# Crystals of space group C222: calculated formation energy and mean nearest-neighbour distance

The table that follows reports the formation energy and mean nearest-neighbour distance of 8 crystals of space group C222, each calculated with PBEsol in VASP 6.6.1.

```
crystal	formation energy (eV/atom)	mean nearest-neighbour distance (Å)
TiAl8Ag3	0.04	2.69
Mg3Ag5	-0.20	2.81
Al8Cu3Pt	-0.32	2.53
HfV3Si4Ge4	-0.38	2.52
Ta2VSi6	-0.57	2.52
TiV3O8	-2.59	1.90
Hf2SnO6	-2.64	1.93
Sc2TaNbO8	-3.22	1.99
```

Of all the entries, TiAl8Ag3 reaches the highest formation energy, 0.04 eV/atom, whereas Sc2TaNbO8 shows the lowest, -3.22 eV/atom. The formation energy and the mean nearest-neighbour distance largely move together, so a higher formation energy mostly comes with a larger mean nearest-neighbour distance. Compare TiV3O8 with Sc2TaNbO8. The formation energy is higher for TiV3O8 (-2.59 eV/atom against -3.22 eV/atom), but the mean nearest-neighbour distance of TiV3O8 is smaller (1.90 Å against 1.99 Å). The mean formation energy is -2.82 eV/atom among the 3 crystals that contain oxygen and -0.29 eV/atom among the rest.